**Formation energy and volume per atom for crystals that contain ruthenium, as calculated**

For 11 crystals that contain ruthenium, the table gives the formation energy and volume per atom. These are calculated values, obtained with r2SCAN-L in VASP. The mean atomic mass is fixed by the composition, so it is given here without any calculation.

```
crystal    structure  formation energy (eV/atom)  volume per atom (Å³)  mean atomic mass (u)
Co6PdRu         Pmm2                      0.1387                  11.9                    70
TiCu4Ru        F-43m                     -0.0287                  12.7                    67
Al3NiIrRu       P4mm                     -0.8054                  12.9                    72
Al3NiPtRu       P4mm                     -0.7922                  13.2                    73
V7Ru           Im-3m                     -0.1649                  13.3                    57
Al3RhRu2      P4/mmm                     -0.8309                  13.4                    64
PtRu          P4/mmm                      0.0832                  14.7                   148
RuGe2         I4/mcm                     -0.0659                  15.8                    82
Ga2Ru         P4/mmm                     -0.3094                  17.0                    80
RuSn2         I4/mcm                     -0.0815                  19.9                   113
In2Ru         P4/mmm                     -0.1290                  21.5                   110
```

Of all the crystals in the table, In2Ru has the largest volume per atom, 21.5 Å³, and Co6PdRu the smallest, 11.9 Å³. On the whole, the volume per atom is larger where the mean atomic mass is higher, although this is a tendency and not a strict rule. Co6PdRu and V7Ru go against the tendency. Although the mean atomic mass of Co6PdRu is higher (70 u versus 57 u), its volume per atom is smaller than that of V7Ru (11.9 Å³ versus 13.3 Å³).